Calculated mean nearest-neighbour distance and surface energy of films with (001) faces

For 18 films with (001) faces, the mean nearest-neighbour distance and surface energy were calculated with MACE-MPA-0, using MACE 0.3.16. The results are given in the table below.

```
crystal	crystal structure	film	mean nearest-neighbour distance (Å)	surface energy (J/m²)
Ti2N(001)	rutile	4.5 Å	1.96	2.58
WMoSi4(001)	I4_1/amd	7.8 Å	2.57	2.32
FeCo(001)	Imma	12.1 Å	2.44	2.29
MoGe2(001)	Pnma	17.1 Å	2.60	1.96
SnO2(001)	rutile	6.4 Å	2.01	1.67
AlPd8(001)	I4/mmm	5.8 Å	2.70	1.53
HfO2(001)	Pbca	15.1 Å	2.07	1.48
PdSi(001)	Pnma	18.3 Å	2.46	1.47
Al2Cu3(001)	C2/m	8.6 Å	2.51	1.39
HfN(001)	rock salt	9.0 Å	2.20	1.36
LuGaO3(001)	C2/m	6.0 Å	1.90	1.31
ThN(001)	rock salt	5.1 Å	2.29	0.83
LaBiO4(001)	C2/c	10.3 Å	2.18	0.79
CuWO4(001)	P2/c	7.5 Å	1.85	0.75
MgO(001)	rock salt	8.4 Å	2.12	0.74
MgAl(001)	P2/m	15.1 Å	2.89	0.58
BaO2(001)	I4/mmm	13.7 Å	1.87	0.40
CsGaS2(001)	C2/c	16.6 Å	2.60	0.37
```

The mean nearest-neighbour distance ranges from 1.85 Å for CuWO4(001) to 2.89 Å for MgAl(001). The mean nearest-neighbour distance does not follow the surface energy in any clear way across this set.